### Computed volume per atom and density for crystals that contain molybdenum

Here are the volume per atom and density I calculated for 8 crystals that contain molybdenum, using LDA as implemented in Quantum ESPRESSO. Unlike the other columns, the mean atomic mass was not calculated but simply taken from the formula.

```
crystal    structure  mean atomic mass (u)  volume per atom (Å³)  density (g/cm³)
MoN        NiAs type                  55.0                  9.68              9.4
Cu5Mo             Cm                  68.9                 11.72              9.8
Ba2ZnMoO6      Fm-3m                  53.2                 12.78              6.9
MoSiGe          I4mm                  65.6                 13.79              7.9
TiAlWMo        F-43m                  88.7                 14.92              9.9
TaCuWMo3         R3m                 119.4                 15.03             13.2
MoSeS          P-6m2                  69.0                 18.06              6.3
KMo3Se3       P6_3/m                  80.6                 21.28              6.3
```

No crystal in the table has a volume per atom above that of KMo3Se3, which is 21.28 Å³, or below that of MoN, which is 9.68 Å³. The mean atomic mass and the volume per atom broadly go together here, so that a higher mean atomic mass usually comes with a larger volume per atom. Not every pair fits, though. TiAlWMo has a mean atomic mass of 88.7 u and MoSeS one of 69.0 u, so TiAlWMo is the one with the higher mean atomic mass, and still its volume per atom of 14.92 Å³ is smaller than the 18.06 Å³ of MoSeS.